Crystals that contain germanium and their calculated elastic constant C12, mean nearest-neighbour distance and elastic constant C33

For 14 crystals that contain germanium, the elastic constant C12, mean nearest-neighbour distance and elastic constant C33 given below were obtained from PET-OMat-S calculations performed in UPET.

<table>
<tr><th>crystal</th><th>C12 (GPa)</th><th>mean nearest-neighbour distance (Å)</th><th>C33 (GPa)</th></tr>
<tr><td>CdGeTeS (R3m)</td><td>28</td><td>2.72</td><td>25.23</td></tr>
<tr><td>GeSe (R3m)</td><td>22</td><td>2.66</td><td>35.31</td></tr>
<tr><td>La2Ge (P6_3/mmc)</td><td>52</td><td>3.20</td><td>83.56</td></tr>
<tr><td>Si3GeSn4 (R3m)</td><td>25</td><td>2.59</td><td>88.59</td></tr>
<tr><td>CuPdGe4 (R-3m)</td><td>86</td><td>2.56</td><td>98.88</td></tr>
<tr><td>GePb3S4 (P4/mmm)</td><td>57</td><td>2.84</td><td>127.56</td></tr>
<tr><td>NiRuGe4 (R-3m)</td><td>113</td><td>2.51</td><td>173.27</td></tr>
<tr><td>Zr3Ti3SiGe2 (P-62m)</td><td>85</td><td>2.69</td><td>177.63</td></tr>
<tr><td>HfCo4Ge6 (I-42m)</td><td>78</td><td>2.36</td><td>273.82</td></tr>
<tr><td>Ni3Ge2 (P-6m2)</td><td>151</td><td>2.37</td><td>274.98</td></tr>
<tr><td>GePbC2 (P6_3mc)</td><td>72</td><td>2.07</td><td>293.39</td></tr>
<tr><td>Co2NiSiGe (P3m1)</td><td>185</td><td>2.35</td><td>335.49</td></tr>
<tr><td>Si4GeC5 (I-4m2)</td><td>19</td><td>1.91</td><td>359.37</td></tr>
<tr><td>MgGeN2 (R-3m)</td><td>110</td><td>2.10</td><td>440.38</td></tr>
</table>

The data show a tendency for the elastic constant C33 to be lower in crystals whose mean nearest-neighbour distance is larger. GePb3S4 and GeSe depart from this tendency. GePb3S4 has the larger mean nearest-neighbour distance (2.84 Å against 2.66 Å), yet its elastic constant C33 (127.56 GPa) is higher than that of GeSe (35.31 GPa). Among the entries, the largest mean nearest-neighbour distance belongs to La2Ge, at 3.20 Å, and the smallest to Si4GeC5, at 1.91 Å.